## Crystals of two elements: density and volume per atom

Calculations with r2SCAN+D3(BJ), performed in GPAW 26.7.0, provide the density and volume per atom of 14 crystals of two elements, which are shown in the table. The mean atomic mass needs no calculation, since it is determined by the formula of each crystal.

| crystal | structure | density (g/cm³) | mean atomic mass (u) | volume per atom (Å³) |
|---|---|---|---|---|
| OsO4 | C2/c | 5.61 | 50.85 | 15.047 |
| SrF2 | fluorite | 4.36 | 41.87 | 15.933 |
| VS2 | CdI2 type | 3.77 | 38.35 | 16.911 |
| ZnS | P6_422 | 4.66 | 48.72 | 17.358 |
| TiS2 | CdI2 type | 3.27 | 37.33 | 18.971 |
| MgSe | rock salt | 4.27 | 51.64 | 20.101 |
| PdSe2 | Pnnm | 7.14 | 88.12 | 20.507 |
| GeP | R3m | 3.95 | 51.80 | 21.803 |
| In2S3 | R-3m | 4.86 | 65.16 | 22.255 |
| GaTe | NiAs type | 6.62 | 98.66 | 24.754 |
| ZrCl3 | P6_3/mcm | 3.16 | 49.39 | 25.969 |
| RuBr3 | P6_3/mcm | 5.39 | 85.20 | 26.222 |
| SnTe2 | P6_3mc | 6.54 | 124.64 | 31.632 |
| HgI | wurtzite | 7.06 | 163.75 | 38.523 |

In this set, HgI stands at the top in volume per atom, with 38.523 Å³, and OsO4 at the bottom, with 15.047 Å³. The volume per atom and the mean atomic mass tend to rise together: most crystals with a larger volume per atom also have a higher mean atomic mass. Not every pair follows this rule. With 18.971 Å³ against 15.047 Å³, TiS2 has a larger volume per atom than OsO4, but its mean atomic mass is lower: 37.33 u compared with 50.85 u.